# Table of maximum atomic spin moment, outward shift of the neighbours and defect formation energy for point defects in crystals that contain nitrogen

The table lists the maximum atomic spin moment, outward shift of the neighbours and defect formation energy of 7 point defects in crystals that contain nitrogen. All values were calculated with PBEsol in Quantum ESPRESSO.

| crystal | crystal structure | defect | max. spin moment of an atom (μB) | mean outward shift of neighbours (Å) | defect formation energy (eV) |
|---|---|---|---|---|---|
| Ca2HN | P-3m1 | H vacancy, cell of 35 atoms | 0.0 | 0.03 | 1.1 |
| Si3Ge3N8 | P-6 | N vacancy (next to 3 Ge), cell of 27 atoms | 0.0 | −0.11 | 3.1 |
| ScV4N5 | P4/mmm | N vacancy (4-fold site), cell of 29 atoms | 0.1 | −0.05 | 3.3 |
| Zr3Si3N8 | R3 | N vacancy (next to 3 Si), cell of 27 atoms | 0.0 | 0.02 | 4.6 |
| Mg2SiGeN4 | P2_1 | Mg vacancy (site 1 of 2), cell of 31 atoms | 0.3 | 0.18 | 6.4 |
| BN | – | B vacancy, sheet, cell of 31 atoms | 0.4 | 0.12 | 7.5 |
| GaAl3N4 | P-43m | Ga vacancy, cell of 31 atoms | 0.4 | 0.16 | 7.7 |

The Ga vacancy in GaAl3N4 has the highest defect formation energy in the table, 7.7 eV. The lowest defect formation energy belongs to the H vacancy in Ca2HN, with 1.1 eV. There is a trend. A larger maximum atomic spin moment tends to go with a higher defect formation energy. Not every pair follows the trend. Take the N vacancy in ScV4N5 and the N vacancy in Zr3Si3N8, with a maximum atomic spin moment of 0.1 μB and 0.0 μB. The defect formation energy values are 3.3 eV and 4.6 eV. So the defect formation energy of the N vacancy in ScV4N5 is lower, against the trend. Each defect is neutral. Its energy assumes that atoms are exchanged with the pure elements.